# Calculated surface energy, electron affinity and ionisation energy for films with (11-20) faces that contain sulfur

The table lists the surface energy, electron affinity and ionisation energy of 9 films with (11-20) faces that contain sulfur, calculated with LDA in CP2K.

| crystal | crystal structure | film | surface energy (J/m²) | electron affinity (eV) | ionisation energy (eV) |
|---|---|---|---|---|---|
| NaBiS2(11-20) | R-3m | 6.1 Å | 0.823 | 4.308 | 4.63 |
| GeSnTeS(11-20) | R3m | 6.2 Å | 0.495 | 4.282 | 4.72 |
| Pb2SeS(11-20) | R3m | 6.3 Å | 0.602 | 4.202 | 4.66 |
| CdHgSeS(11-20) | R3m | 4.2 Å | 0.336 | 4.104 | 5.66 |
| Al2CS(11-20) | R3m | 6.8 Å | 1.300 | 4.010 | 4.10 |
| SnPbTeS(11-20) | R3m | 8.6 Å | 0.369 | 4.004 | 4.76 |
| Zn3Cd2Se2S3(11-20) | R3m | 5.9 Å | 0.497 | 3.944 | 6.05 |
| CdPbSeS(11-20) | R3m | 6.0 Å | 0.471 | 3.889 | 5.12 |
| CdZnS2(11-20) | P3m1 | 3.9 Å | 0.446 | 3.670 | 6.35 |

In this set, the surface energy is highest for Al2CS(11-20) (1.300 J/m²) and lowest for CdHgSeS(11-20) (0.336 J/m²). Across the table, surface energy and ionisation energy mostly move in opposite directions, a higher surface energy usually meaning a lower ionisation energy. Despite a surface energy of 0.497 J/m², higher than the 0.369 J/m² of SnPbTeS(11-20), Zn3Cd2Se2S3(11-20) has an ionisation energy of 6.05 eV, which is higher than the 4.76 eV of SnPbTeS(11-20). The surface energy of GeSnTeS(11-20) is 0.495 J/m² and that of Zn3Cd2Se2S3(11-20) is 0.497 J/m², nearly equal, but the ionisation energies differ clearly, 4.72 eV versus 6.05 eV. Averaged over the 4 entries that contain cadmium, the surface energy is 0.438 J/m². For the rest it is 0.718 J/m².